Point defects in crystals that contain hafnium: distance to the site's neighbours, change in volume per atom and substitution energy

The table below gathers 16 point defects in crystals that contain hafnium and gives their distance to the site's neighbours, change in volume per atom and substitution energy, all calculated with MACE-MPA-0 in MACE.

| crystal | crystal structure | defect | mean distance to neighbours (Å) | change in volume (%) | substitution energy (eV) |
|---|---|---|---|---|---|
| HfO2 | Pca2_1 | N-doped, cell of 24 atoms | 2.0971 | 0.647 | 5.15 |
| ZrHfSi2O8 | I-4m2 | Ge-doped, cell of 36 atoms | 1.7437 | 1.331 | 3.76 |
| ZrHfTi2N4 | Cmmm | W-doped, cell of 32 atoms | 2.1859 | -1.148 | 3.23 |
| Hf2SN2 | P6_3/mmc | C-doped, cell of 30 atoms | 2.1344 | -0.043 | 2.92 |
| Cs2HfCl6 | Fm-3m | Se-doped, cell of 36 atoms | 2.4987 | 2.320 | 2.28 |
| ZrHfO4 | I4_1/a | Y-doped, cell of 24 atoms | 2.2951 | 4.878 | 1.20 |
| HfTiC2 | P4/mmm | V-doped, cell of 32 atoms | 2.2184 | -0.742 | 1.17 |
| ZrHfCN | R3m | P-doped, cell of 28 atoms | 2.4665 | 2.592 | 0.95 |
| HfMnBe24 | C2/m | Zn-doped, cell of 26 atoms | 2.4489 | 2.765 | 0.50 |
| HfTi3C3N | R3m | Nb-doped, cell of 32 atoms | 2.2201 | 0.611 | 0.44 |
| Hf3C2N | I4/mmm | Zr-doped, cell of 30 atoms | 2.3249 | 0.415 | 0.31 |
| HfRh3 | Cu3Au type | Zr-doped, cell of 32 atoms | 2.8074 | 0.203 | 0.28 |
| HfMoAs2 | Imm2 | Se-doped, cell of 36 atoms | 2.6607 | 0.206 | 0.24 |
| Ba3Hf2SnO9 | P4/mmm | Sr-doped, cell of 30 atoms | 2.9378 | -0.769 | 0.04 |
| HfSO | P2_13 | Cl-doped, cell of 24 atoms | 2.9029 | 0.187 | -0.02 |
| SrHfSb4 | Aem2 | Sc-doped, cell of 24 atoms | 3.1346 | 0.863 | -0.86 |

Sc-doped SrHfSb4 has the lowest substitution energy in the table (-0.86 eV), and N-doped HfO2 the highest (5.15 eV). In most cases, the crystals with the higher substitution energy turn out to be the ones with the smaller distance to the site's neighbours. The trend does not always hold. Se-doped Cs2HfCl6 has a higher substitution energy than Nb-doped HfTi3C3N (2.28 eV against 0.44 eV), yet its distance to the site's neighbours is larger: 2.4987 Å compared with 2.2201 Å.

Each defect is neutral, and its energy is given for atoms traded with the pure elements.